**Computed values of maximum gap near the Fermi level and substitution energy for point defects in crystals that contain titanium**

Listed in the table are the maximum gap near the Fermi level and substitution energy of 17 point defects in crystals that contain titanium, computed with PBEsol using the Quantum ESPRESSO 7.5 code.

| crystal | crystal structure | defect | max. gap near the Fermi level (eV) | substitution energy (eV) |
|---|---|---|---|---|
| TiSn3Se2S6 | Cm | Br-doped, cell of 24 atoms | 0.4 | -1.02 |
| Ba3TiFe2O9 | P-3m1 | Ga-doped, cell of 30 atoms | 0.3 | -0.52 |
| Mg2TiGeO6 | R3 | Si-doped, cell of 40 atoms | 3.4 | 1.08 |
| PbTiO3 | Pmm2 | N-doped, +0.75% biaxial strain in the (100) plane, cell of 30 atoms | 1.4 | 4.96 |
| HfTi3O8 | C222 | Cl-doped, cell of 36 atoms | 2.4 | 3.03 |
| Ti2Si3C5 | Cm | N-doped, cell of 30 atoms | 1.1 | -2.08 |
| Ti2AlNi2Sb | R3m | Y-doped, cell of 24 atoms | 0.4 | 0.61 |
| Ba2ZrTiO6 | Fm-3m | La-doped, cell of 40 atoms | 2.6 | -0.45 |
| SrTiO3 | cubic perovskite | Ba-doped, cell of 40 atoms | 1.8 | 0.33 |
| Ba3ZrTi2O9 | Cmm2 | N-doped, cell of 30 atoms | 1.2 | 5.08 |
| TiSi3O8 | Immm | As-doped, cell of 36 atoms | 0.6 | 9.57 |
| ZrTi3O8 | C222 | Ta-doped, cell of 36 atoms | 2.4 | 0.85 |
| HfTiO4 | P2_12_12 | Nb-doped, cell of 24 atoms | 2.9 | 1.60 |
| MgHfTiO5 | C2/m | Zr-doped, cell of 48 atoms | 3.0 | 0.39 |
| Mg2TiO4 | Imma | N-doped, cell of 28 atoms | 1.1 | 5.72 |
| Sr2HfTiO6 | I4/m | Ga-doped, cell of 40 atoms | 2.9 | 6.03 |
| Sr2ZrTiO6 | I4/m | Cl-doped, cell of 40 atoms | 2.8 | 3.81 |

As-doped TiSi3O8 stands out with the highest substitution energy in the table (9.57 eV), while the lowest substitution energy belongs to N-doped Ti2Si3C5 (-2.08 eV). We looked for a connection between substitution energy and maximum gap near the Fermi level in these data but found none that is clear. Averaged over the 14 crystals that contain oxygen, the substitution energy is 2.96 eV. For the remaining crystals the average is -0.83 eV. The defects are taken as neutral. Their energies are given for atoms exchanged with the pure elements.